We look at 15 films with (110) faces in this table. The columns hold the work function and mean nearest-neighbour distance. Every value was calculated with GPAW using PBEsol.

```
crystal        crystal structure                     film  work function (eV)  mean nearest-neighbour distance (Å)
Al2CoNi(110)              P4/mmm                    6.0 Å                4.87                                2.426
Cu(110)                      fcc                    7.6 Å                4.56                                2.465
MgNi(110)              CsCl type                   10.6 Å                4.09                                2.557
Ga4Pt(110)                  Ccce                   10.1 Å                4.16                                2.501
Rh(110)                        –   8 Å, Rh at the surface                4.59                                2.576
TaWMo(110)                  I4mm                    4.5 Å                4.60                                2.569
AuPd(110)                 P4/mmm                   10.0 Å                5.46                                2.796
Al3Rh(110)                P4/mmm                    6.0 Å                4.57                                2.599
Mn2AuIr(110)              P4/mmm                    7.9 Å                4.77                                2.616
SiSn2As3(110)                  –  12 Å, Si at the surface                4.90                                2.657
LiGaAg2(110)             Heusler                    8.8 Å                4.15                                2.676
Al3Ru2(110)               I4/mmm                    8.7 Å                4.67                                2.525
MoSi2(110)                I4/mmm                    6.8 Å                4.27                                2.554
HfRu(110)              CsCl type                    9.1 Å                4.48                                2.709
MgScGa(110)         half-Heusler                    6.8 Å                3.95                                2.732
```

Now compare mean nearest-neighbour distance and work function. In this table there is no clear relation between them. Compare two groups. Group one: the 3 crystals that contain gallium, with a mean work function of 4.09 eV. Group two: the rest, with 4.65 eV. For AuPd(110) the work function is 5.46 eV. No crystal in the table goes above that. For MgScGa(110) it is 3.95 eV, and none goes below.